For each of 17 point defects in crystals that contain selenium, the table lists the defect formation energy and density of states near the Fermi level. These are computed values, obtained with r2SCAN+D3(BJ) as implemented in GPAW 26.7.0.

```
crystal,crystal structure,defect,defect formation energy (eV),DOS within 0.4 eV of the Fermi level (states/eV per atom)
NbMo3Se8,P-6m2,"Mo vacancy (site 1 of 2), cell of 35 atoms",5.79,0.45
Nb2WMoSe8,Pmm2,"He interstitial, cell of 25 atoms",0.59,0.41
HfTiSe2S2,Pm,"S vacancy (next to 1 Hf and 2 Ti), cell of 23 atoms",2.87,0.41
NbW3SeS7,P3m1,"W vacancy (site 1 of 3), cell of 35 atoms",5.68,0.35
PtTeSe,P-3m1,"Se vacancy, cell of 23 atoms",1.71,0.34
NbMoSe4,P-6m2,"Mo-on-Nb antisite, cell of 24 atoms",0.60,0.33
TaWSeS3,P3m1,"Ta interstitial, cell of 25 atoms",-0.86,0.30
Hf4TeSe7,P3m1,"Hf vacancy (site 4 of 4), cell of 35 atoms",8.12,0.29
TaSnSe4,P-3m1,"F interstitial, cell of 25 atoms",-1.92,0.28
Zr2Pt3Se7S3,P3m1,"Zr vacancy (next to 6 Se), cell of 44 atoms",8.14,0.26
NbWSe4,P-6m2,"Nb vacancy, cell of 23 atoms",4.53,0.26
HfTiTe2Se2,P3m1,"Hf-on-Ti antisite, cell of 24 atoms",-0.60,0.22
TiSe2,CdI2 type,"F interstitial, cell of 28 atoms",-1.31,0.20
ZrHfTeSe3,P3m1,"Hf vacancy, cell of 23 atoms",5.26,0.19
PtSeS,P3m1,"Se interstitial, cell of 37 atoms",1.52,0.17
Hf3Te3Se2S,P3m1,"Se-on-S antisite, cell of 36 atoms",0.47,0.17
Hf2TeSe2S,P3m1,"S-on-Hf antisite (next to 3 Se and 3 Te), cell of 24 atoms",4.54,0.11
```

The density of states near the Fermi level ranges from 0.11 states/eV per atom for the S-on-Hf antisite in Hf2TeSe2S to 0.45 states/eV per atom for the Mo vacancy in NbMo3Se8. We see no clear connection between the density of states near the Fermi level and the defect formation energy of these crystals. The mean density of states near the Fermi level is 0.40 states/eV per atom for the 3 crystals that contain molybdenum and 0.25 states/eV per atom for all others. The defects are neutral, and their energies are for atoms exchanged with the pure elements.